This table covers 20 crystals of four elements. It shows formation energy and elastic constant C12. These were computed with MACE-MPA-0, using MACE 0.3.16.

\begin{tabular}{lrrr}
\hline
crystal & structure & formation energy (eV/atom) & C12 (GPa) \\
\hline
LaLuSc2O6 & R3 & -3.58 & 104.12 \\
La3YCl4O4 & I4mm & -3.29 & 39.82 \\
BaNbAsO6 & P312 & -2.38 & 94.96 \\
CaTiSeO2 & P4/mmm & -2.37 & 114.37 \\
NaLaSO & P4/nmm & -2.36 & 31.61 \\
MgHfIn2O6 & P-3m1 & -2.35 & 115.88 \\
BaRuSO2 & P4/mmm & -1.28 & 165.25 \\
Zr2VMoN4 & P4mm & -1.16 & 221.86 \\
ScHf4AlN2 & P-6m2 & -1.02 & 71.60 \\
Ta2NbVC4 & P4/mmm & -0.59 & 160.87 \\
Zn3Cd2Te3Se2 & R3m & -0.54 & 30.80 \\
KMnCu3S4 & P-43m & -0.49 & 35.70 \\
Li4AlAgPt2 & R-3m & -0.46 & 64.07 \\
BeAg2SnSe4 & I-4 & -0.39 & 42.12 \\
HfTaGaCo3 & P-6m2 & -0.35 & 121.78 \\
InAgAuPd & F-43m & -0.23 & 109.13 \\
HfTaZnRe & F-43m & -0.17 & 161.78 \\
Mn6GaInC2 & P4/mmm & -0.13 & 95.65 \\
CoNiW8Si2 & P422 & -0.10 & 286.12 \\
ZrSi5Ge2C4 & R3 & 0.10 & 95.96 \\
\hline
\end{tabular}

ZrSi5Ge2C4 has the highest formation energy, at 0.10 eV/atom. LaLuSc2O6 has the lowest, at -3.58 eV/atom. Elastic constant C12 does not tell us much about formation energy here. There is no clear pattern. Split the table in two. The 3 crystals that contain lanthanum have a mean formation energy of -3.08 eV/atom. The rest have a mean of -0.82 eV/atom. BaNbAsO6 and ZrSi5Ge2C4 have nearly the same elastic constant C12: 94.96 GPa and 95.96 GPa. Their formation energy differs clearly: -2.38 eV/atom against 0.10 eV/atom.